Here we compare 12 crystals that contain indium by their Young's modulus, minimum optical phonon frequency and bulk modulus. The values are not measured but calculated, with PET-OMat-S+D3(BJ) in UPET.

| crystal | structure | Young's modulus (GPa) | min. optical phonon at Γ (cm⁻¹) | bulk modulus (GPa) |
|---|---|---|---|---|
| Sc4GaInN6 | C2/m | 289 | 100.04 | 200.94 |
| Y2InN3 | P-3m1 | 238 | 102.29 | 163.99 |
| Al2InAsP2 | Imm2 | 98 | 75.01 | 74.85 |
| In2BAs2P | I-4m2 | 86 | 47.71 | 72.61 |
| Ga3InSbAs3 | Cm | 81 | 40.42 | 57.90 |
| Al2In3SbP4 | Cm | 81 | 38.23 | 64.90 |
| In5AsP4 | I-4 | 77 | 66.65 | 61.66 |
| In8As7P | R3 | 66 | 45.64 | 54.55 |
| Ga2InSb3 | P3m1 | 59 | 28.88 | 45.72 |
| GaInBiAs | R3m | 58 | 30.82 | 46.17 |
| GaIn2Sb3 | Cmc2_1 | 56 | 29.91 | 44.27 |
| GaIn3Se3S | Cm | 42 | 43.32 | 29.49 |

By and large, bulk modulus and minimum optical phonon frequency rise together in this table, with a higher bulk modulus usually meaning a higher minimum optical phonon frequency. Not every pair fits, however. For Al2In3SbP4 and In8As7P the bulk modulus is 64.90 GPa and 54.55 GPa, and the minimum optical phonon frequency is 38.23 cm⁻¹ and 45.64 cm⁻¹, so the higher bulk modulus here goes with the lower minimum optical phonon frequency. These calculations cannot tell us whether every crystal listed can be made in practice, and several exist only on paper.